Calculated maximum zone-centre phonon frequency without LO shift, minimum direct gap and minimum optical phonon frequency for crystals of two elements

For 15 crystals of two elements, the maximum zone-centre phonon frequency without LO shift, minimum direct gap and minimum optical phonon frequency were calculated with LDA using CP2K, and the results are given below.

| crystal | structure | max. phonon at Γ, no LO shift (cm⁻¹) | minimum direct gap (eV) | min. optical phonon at Γ (cm⁻¹) |
|---|---|---|---|---|
| InTe | R3m | 208.1 | 0.19 | 34 |
| GaAs | wurtzite | 273.5 | 0.42 | 57 |
| CdSe | wurtzite | 192.1 | 0.42 | 33 |
| As2Te3 | C2/m | 193.5 | 0.43 | 47 |
| SiGe | Ama2 | 481.5 | 0.46 | 72 |
| Si3Sn | R3m | 475.7 | 0.53 | 80 |
| SiSn | P3m1 | 358.8 | 0.53 | 43 |
| CrSi2 | P6_422 | 489.5 | 0.53 | 212 |
| SiGe3 | R3m | 402.1 | 0.54 | 71 |
| CrSe2 | P6_3/mmc | 414.1 | 0.78 | 27 |
| SiSe2 | P3_121 | 435.1 | 1.50 | 34 |
| MoO3 | P2_1/m | 1035.9 | 2.21 | 101 |
| TiO2 | P6_222 | 1009.6 | 3.52 | -31 |
| Si3N4 | P6_3/m | 1056.1 | 4.36 | 180 |
| CO2 | P4_12_12 | 1281.2 | 6.67 | 174 |

- As a tendency, the maximum zone-centre phonon frequency without LO shift was higher for crystals with a larger minimum direct gap.
- SiGe3 and SiGe did not follow this tendency. SiGe3 had the larger minimum direct gap of the two (0.54 eV against 0.46 eV), but its maximum zone-centre phonon frequency without LO shift of 402.1 cm⁻¹ was lower than the 481.5 cm⁻¹ of SiGe.
- Of all entries, the minimum direct gap of CO2 was largest (6.67 eV), and that of InTe was smallest (0.19 eV).

Imaginary phonon frequencies were listed in the table as negative numbers. Where such a value appeared, the structure was taken to be unstable in this form.